### Computed outward shift of the neighbours, maximum shift of a host atom and defect formation energy for point defects in crystals that contain aluminium

We consider 15 point defects in crystals that contain aluminium. Their outward shift of the neighbours, maximum shift of a host atom and defect formation energy were calculated at the PET-OMAD-S level with UPET and are listed in the table.

| crystal | crystal structure | defect | mean outward shift of neighbours (Å) | max. shift of a host atom (Å) | defect formation energy (eV) |
|---|---|---|---|---|---|
| AlAg | Pm | Al-on-Ag antisite (site 3 of 4), cell of 32 atoms | -0.010 | 0.10 | 0.297 |
| KLaAl8 | C2/m | Al vacancy (site 1 of 4), cell of 29 atoms | -0.610 | 0.79 | 0.690 |
| AlIr | P3m1 | Al vacancy (site 3 of 4), −3% biaxial strain in the (0001) plane, cell of 31 atoms | -0.009 | 0.04 | 1.581 |
| Nb2AlC | P6_3/mmc | Al vacancy, −0.75% biaxial strain in the (0001) plane, cell of 31 atoms | -0.013 | 0.06 | 2.716 |
| AlRu | CsCl type | Ru-on-Al antisite, cell of 32 atoms | -0.004 | 0.02 | 3.018 |
| Al4CuRu | P4/mmm | Cu vacancy, cell of 23 atoms | -0.048 | 0.07 | 1.169 |
| AlGa2As3 | Imm2 | As-on-Al antisite, cell of 30 atoms | 0.088 | 0.09 | 2.083 |
| AlMo3 | Pm-3n | Al-on-Mo antisite, cell of 32 atoms | 0.012 | 0.04 | 1.560 |
| Al4Ni3 | C2/m | Ni-on-Al antisite (site 2 of 2), cell of 35 atoms | 0.004 | 0.17 | 2.558 |
| Al5Mo | R-3c | Al vacancy (next to 9 Al and 3 Mo), cell of 47 atoms | -0.043 | 0.12 | 1.408 |
| V2AlC | P6_3/mmc | Al-on-V antisite, cell of 32 atoms | 0.043 | 0.05 | 1.533 |
| NaAlSi | P4/nmm | Na vacancy, cell of 23 atoms | -0.049 | 0.12 | 1.002 |
| LaAlSi | I4_1md | Al vacancy, cell of 29 atoms | -0.059 | 0.12 | 0.500 |
| La6MgAl | P4/mmm | Mg vacancy, cell of 31 atoms | -0.019 | 0.11 | 1.188 |
| BaAl4 | I4/mmm | Al vacancy (5-fold site), cell of 44 atoms | -0.147 | 0.17 | 1.086 |

- The defect formation energy and the outward shift of the neighbours broadly rise together: a higher defect formation energy usually goes with a larger outward shift of the neighbours.
- The Al vacancy in Nb2AlC runs against this trend. Its defect formation energy is higher than that of the Al-on-V antisite in V2AlC (2.716 eV against 1.533 eV), yet its outward shift of the neighbours is smaller (-0.013 Å against 0.043 Å).
- Among these crystals, the Ru-on-Al antisite in AlRu has the highest defect formation energy, 3.018 eV, and the Al-on-Ag antisite in AlAg the lowest, 0.297 eV.